Films that contain nickel: density of states near the Fermi level and work function

Each row holds one of 9 films that contain nickel, with its density of states near the Fermi level and work function as calculated by PBEsol in Quantum ESPRESSO. All structures use geometries that PBE relaxed beforehand.

| crystal | crystal structure | film | DOS within 0.2 eV of the Fermi level (states/eV per atom) | work function (eV) |
|---|---|---|---|---|
| CoNi2PtSi4(010) | – | 12 Å, Co at the surface | 0.462 | 4.706 |
| AlNi(110) | CsCl type | 8.2 Å | 0.509 | 4.845 |
| Ni3S2(10-11) | R32 | 12.2 Å | 0.527 | 4.716 |
| NiPtSi2(010) | – | 12 Å, Pt at the surface | 0.506 | 4.795 |
| NiPt(110) | – | 8 Å, Pt at the surface | 1.657 | 5.379 |
| NiPtRu2(110) | P4mm | 3.8 Å | 1.561 | 5.282 |
| Ni4Mo(110) | I4/m | 4.1 Å | 1.421 | 4.720 |
| Ni4W(001) | I4/m | 7.1 Å | 0.948 | 4.898 |
| Ni3Si(111) | Cu3Au type | 4.0 Å | 1.171 | 5.066 |

The table's largest work function belongs to NiPt(110) (5.379 eV), its smallest to CoNi2PtSi4(010) (4.706 eV). A larger work function generally goes with a higher density of states near the Fermi level in this table. The tendency does not hold for AlNi(110) and Ni4Mo(110). Although AlNi(110) has a larger work function (4.845 eV, against 4.720 eV for Ni4Mo(110)), its density of states near the Fermi level of 0.509 states/eV per atom is lower than the 1.421 states/eV per atom of Ni4Mo(110). CoNi2PtSi4(010) and Ni4Mo(110) match closely in work function (4.706 eV against 4.720 eV) and still differ clearly in density of states near the Fermi level (0.462 states/eV per atom against 1.421 states/eV per atom).